Table of calculated density of states near the Fermi level, distance to the site's neighbours and change in volume per atom for point defects in crystals that contain oxygen

The table below lists the density of states near the Fermi level, distance to the site's neighbours and change in volume per atom of 7 point defects in crystals that contain oxygen, calculated with PBEsol in the unnamed plane-wave code.

| crystal | crystal structure | defect | DOS within 0.4 eV of the Fermi level (states/eV per atom) | mean distance to neighbours (Å) | change in volume (%) |
|---|---|---|---|---|---|
| Cu4O3 | I4_1/amd | 8.33% N | 0.4 | 1.86 | -0.532 |
| SrCu2O3 | Cmmm | 8.33% F | 0.3 | 2.06 | 0.906 |
| Ba2MnFeO6 | P4/mmm | 4.17% F | 0.3 | 2.09 | 1.077 |
| BaRuO3 | P6_3mc | 5.56% F | 0.6 | 2.15 | -0.095 |
| BaNb4O6 | P4/mmm | Sb-doped, cell of 33 atoms | 0.3 | 2.22 | 2.581 |
| TiV3O8 | Cmmm | P-doped, cell of 24 atoms | 0.4 | 2.31 | 12.134 |
| La2BiO2 | I4/mmm | S-doped, cell of 25 atoms | 0.2 | 2.62 | 3.431 |

The distance to the site's neighbours ranges from 1.86 Å for Cu4O3 with 8.33% N to 2.62 Å for S-doped La2BiO2. A larger distance to the site's neighbours mostly goes together with a larger change in volume per atom in this table. The tendency does not hold for BaRuO3 with 5.56% F and SrCu2O3 with 8.33% F: with 2.15 Å the distance to the site's neighbours of BaRuO3 with 5.56% F is larger than the 2.06 Å of SrCu2O3 with 8.33% F, while the change in volume per atom of BaRuO3 with 5.56% F, -0.095 %, is smaller than that of SrCu2O3 with 8.33% F, 0.906 %.